# Summary of effective electron mass and formation energy for crystals of space group Pmm2

For 11 crystals of space group Pmm2, the effective electron mass and formation energy were calculated with PBEsol, using the unnamed code. The results are given in the table below. No calculation was needed for the mean atomic mass, since it follows from the formula.

| crystal | electron mass (mₑ) | mean atomic mass (u) | formation energy (eV/atom) |
|---|---|---|---|
| MnCd3S4 | 0.181 | 65 | -0.60 |
| W3SeO12 | 0.673 | 51 | -1.67 |
| MgCdSeS | 0.164 | 62 | -0.95 |
| LaTaSn2O6 | 0.379 | 65 | -2.25 |
| Sr2TiSnO6 | 1.164 | 44 | -2.76 |
| Ba2SrZr3O9 | 0.565 | 52 | -3.36 |
| TiPbBi2O6 | 0.549 | 77 | -1.66 |
| MgZn5Te6 | 0.097 | 93 | -0.46 |
| Al3BAsP3 | 0.394 | 32 | -0.30 |
| Rb2Pb2IBr2Cl3 | 0.231 | 98 | -1.37 |
| Sr2LaTaO6 | 0.515 | 59 | -3.01 |

The formation energy ranges from -3.36 eV/atom for Ba2SrZr3O9 to -0.30 eV/atom for Al3BAsP3. In most cases, a higher formation energy goes together with a smaller effective electron mass. One exception: W3SeO12 has a higher formation energy than Sr2LaTaO6 (-1.67 eV/atom against -3.01 eV/atom), while the effective electron mass of W3SeO12 is larger (0.673 mₑ against 0.515 mₑ). In the comparison of Al3BAsP3 with MgCdSeS, the tendency is broken as well. The formation energy is -0.30 eV/atom for Al3BAsP3 and -0.95 eV/atom for MgCdSeS, so Al3BAsP3 has the higher formation energy. The effective electron mass of Al3BAsP3 is still larger, with 0.394 mₑ against 0.164 mₑ. Taking the 3 crystals that contain strontium as one group, their mean formation energy is -3.04 eV/atom. The remaining crystals have a mean of -1.16 eV/atom.